We calculated the change in volume per atom and substitution energy of 9 germanium-doped crystals with SevenNet-l3i5, using SevenNet 0.13.0, and collect the results in the table below.

```
crystal   crystal structure                      defect  change in volume (%)  substitution energy (eV)
MgSiN2               Pna2_1  Ge-doped, cell of 32 atoms                  7.29                      6.70
Hf3N4                 I-43d  Ge-doped, cell of 28 atoms                  5.79                      5.38
Sc2InN3                Immm  Ge-doped, cell of 30 atoms                  4.61                      4.21
InN                wurtzite  Ge-doped, cell of 36 atoms                  3.81                      2.30
AlAgTe2               I-42d  Ge-doped, cell of 32 atoms                 -1.07                      1.48
Al3AsN2                Imm2  Ge-doped, cell of 30 atoms                  0.10                      1.11
AlInSbAs                R3m  Ge-doped, cell of 28 atoms                  0.30                      1.04
GaTlTe2              I4/mcm  Ge-doped, cell of 32 atoms                  0.09                      0.82
Al2SbP                P-4m2  Ge-doped, cell of 32 atoms                 -1.31                      0.16
```

Of all entries, the substitution energy is highest for Ge-doped MgSiN2, at 6.70 eV, and lowest for Ge-doped Al2SbP, at 0.16 eV. For the majority of entries, a crystal whose change in volume per atom is larger than that of another also has a higher substitution energy. For Ge-doped AlInSbAs and Ge-doped AlAgTe2 the trend is reversed: Ge-doped AlInSbAs has the larger change in volume per atom of the two (0.30 % against -1.07 %), while its substitution energy is lower (1.04 eV against 1.48 eV). For the 5 crystals that contain nitrogen, we obtain a mean substitution energy of 3.94 eV, while the rest average 0.88 eV.

Only neutral defects are considered here, and the energies assume that atoms are exchanged with the pure elements.